Computed mean nearest-neighbour distance, formation energy and band gap, crystals of space group P6_222

The data set covers 10 crystals of space group P6_222. Their mean nearest-neighbour distance, formation energy and band gap are computed values, from PBEsol calculations run in VASP.

| crystal | mean nearest-neighbour distance (Å) | formation energy (eV/atom) | band gap (eV) |
|---|---|---|---|
| WC2 | 2.15 | 1.1702 | 0.0 |
| CrPb2 | 3.16 | 0.5904 | 0.0 |
| WSn2 | 2.89 | 0.4149 | 0.0 |
| Al2Sn | 2.94 | 0.1483 | 0.0 |
| Mg2Co | 2.61 | 0.0666 | 0.0 |
| TaAl2 | 2.71 | -0.0515 | 0.0 |
| Mg2Cu | 2.67 | -0.0946 | 0.0 |
| Mg2Ni | 2.62 | -0.1532 | 0.0 |
| TaGe2 | 2.65 | -0.3136 | 0.0 |
| Mg2Pt | 2.72 | -0.6590 | 0.0 |

Across these entries, mean nearest-neighbour distance does not follow formation energy in any obvious way. CrPb2 has the largest mean nearest-neighbour distance of all entries, at 3.16 Å. At the other end is WC2, with 2.15 Å.